Density and refractive index of crystals that contain zirconium

I calculated the density and refractive index of 6 crystals that contain zirconium with PBEsol, using the unnamed plane-wave code, and the values are collected in the table below. Keep in mind that the mean atomic mass is not a computed result. It is fixed by the composition.

| crystal | structure | mean atomic mass (u) | density (g/cm³) | long-wavelength refractive index |
|---|---|---|---|---|
| ZrTiAl4O10 | Amm2 | 25.44 | 4.0 | 2.0 |
| Mg2ZrTi3O10 | Cm | 27.71 | 3.9 | 2.2 |
| ZrSi2N4 | R3m | 29.06 | 4.7 | 2.8 |
| ZrO2 | Pbcn | 41.07 | 5.6 | 2.3 |
| Zr3HfO8 | P-42m | 48.35 | 7.3 | 2.3 |
| Sr3ZrSn2O9 | Pmm2 | 49.03 | 6.0 | 2.1 |

The density ranges from 3.9 g/cm³ for Mg2ZrTi3O10 up to 7.3 g/cm³ for Zr3HfO8. Where the density is higher, the mean atomic mass is mostly higher as well. Compare ZrTiAl4O10 with Mg2ZrTi3O10. The density of ZrTiAl4O10 is 4.0 g/cm³, that of Mg2ZrTi3O10 3.9 g/cm³, but the mean atomic mass of ZrTiAl4O10, 25.44 u, is lower than that of Mg2ZrTi3O10, 27.71 u.